The following table gathers calculated values of the elastic constant C11, band gap, Young's modulus and elastic constant C44 for 6 crystals that contain oxygen. All of them come from LDA calculations carried out in VASP.

```json
[
  {"crystal": "WO3 (ReO3 type)", "C11 (GPa)": 678.37, "band gap (eV)": 0.512, "Young's modulus (GPa)": 341.21, "C44 (GPa)": 68.3},
  {"crystal": "LuTaSi2O8 (I-4m2)", "C11 (GPa)": 454.06, "band gap (eV)": 3.545, "Young's modulus (GPa)": 282.70, "C44 (GPa)": 103.8},
  {"crystal": "Mg2ZrSnO6 (P4/mmm)", "C11 (GPa)": 274.77, "band gap (eV)": 0.909, "Young's modulus (GPa)": 195.61, "C44 (GPa)": 49.2},
  {"crystal": "NaRhO2 (R-3m)", "C11 (GPa)": 309.52, "band gap (eV)": 1.216, "Young's modulus (GPa)": 194.15, "C44 (GPa)": 64.5},
  {"crystal": "ZnO (wurtzite)", "C11 (GPa)": 221.31, "band gap (eV)": 0.787, "Young's modulus (GPa)": 116.34, "C44 (GPa)": 37.6},
  {"crystal": "Ba3SnO (Pm-3m)", "C11 (GPa)": 84.83, "band gap (eV)": 0.000, "Young's modulus (GPa)": 70.99, "C44 (GPa)": 28.0}
]
```

The band gap spans a range from 0.000 eV for Ba3SnO to 3.545 eV for LuTaSi2O8. The elastic constant C44 and the band gap broadly go together: where the elastic constant C44 is higher, the band gap is usually larger as well. One exception is WO3: its elastic constant C44 of 68.3 GPa is higher than that of Mg2ZrSnO6 (49.2 GPa), but its band gap, 0.512 eV, is smaller than the 0.909 eV of Mg2ZrSnO6.